### Calculated degree of spin polarisation near the Fermi level, lattice parameter a and maximum atomic spin moment of crystals of the NiAs type

The 10 crystals of the NiAs type in the table below were treated with r2SCAN in VASP, and their calculated degree of spin polarisation near the Fermi level, lattice parameter a and maximum atomic spin moment are listed.

\begin{tabular}{lrrr}
\hline
crystal & degree of spin polarisation (\%) & a (Å) & max. spin moment of an atom (μB) \\
\hline
CrTe & 99.9 & 4.1299 & 3.94 \\
CoNi & 72.7 & 2.4530 & 1.88 \\
CoPt & 65.7 & 2.6971 & 2.08 \\
CoCu & 46.2 & 2.4756 & 1.91 \\
CoAg & 44.8 & 2.6896 & 2.02 \\
MnP & 32.8 & 3.4632 & 3.07 \\
FeGe & 24.1 & 3.0569 & 2.04 \\
MnAs & 12.4 & 3.7457 & 3.76 \\
CoRu & 6.7 & 2.6283 & 1.81 \\
MnSb & 4.6 & 4.1498 & 3.85 \\
\hline
\end{tabular}

The maximum atomic spin moment and the lattice parameter a broadly increase together across the table. The comparison of CrTe with MnSb runs counter to this trend. Although CrTe has the larger maximum atomic spin moment of the two (3.94 μB against 3.85 μB), its lattice parameter a is smaller (4.1299 Å against 4.1498 Å).